The degree of spin polarisation near the Fermi level, volume per atom and maximum atomic spin moment of 10 crystals that contain cobalt, calculated at the PBE level with Quantum ESPRESSO, are listed in the table.

| crystal | degree of spin polarisation (%) | volume per atom (Å³) | max. spin moment of an atom (μB) |
|---|---|---|---|
| CrCoIrPb (F-43m) | 87.0 | 15.6 | 2.664 |
| CoPb2TeO6 (Fm-3m) | 97.8 | 13.3 | 2.475 |
| MnCoNiRu (Pmmm) | 36.9 | 11.7 | 2.432 |
| BaSrCoNiO5 (Pmmm) | 88.3 | 13.1 | 2.364 |
| Co2NiIr (R-3m) | 52.0 | 12.2 | 1.882 |
| MnCo2Ni (P4mm) | 6.0 | 11.0 | 1.829 |
| Co2Au (I4/mmm) | 68.3 | 13.4 | 1.814 |
| Co4Cu3Ag (I4/mmm) | 71.3 | 12.2 | 1.802 |
| CoCu2Ag3 (P4mm) | 58.0 | 14.7 | 1.771 |
| Mn3CoSi4 (R3) | 23.4 | 11.3 | 0.644 |

Crystals with a higher degree of spin polarisation near the Fermi level tend to show a larger volume per atom as well. One counterexample is found in BaSrCoNiO5, whose degree of spin polarisation near the Fermi level is higher than that of CoCu2Ag3 (88.3 % against 58.0 %) while its volume per atom is smaller (13.1 Å³ against 14.7 Å³). When the crystals are divided according to whether they contain manganese, mean volumes per atom of 11.3 Å³ (for the 3 that do) and 13.5 Å³ (for the others) are obtained. With 15.6 Å³, the volume per atom of CrCoIrPb is the largest in the set. The smallest volume per atom, 11.0 Å³, is calculated for MnCo2Ni.

Calculated with PBE, volumes typically exceed the measured ones a little, so the densities fall slightly short. Whether all of these crystals can be synthesised is not established by calculations of this kind, and some are known only in theory.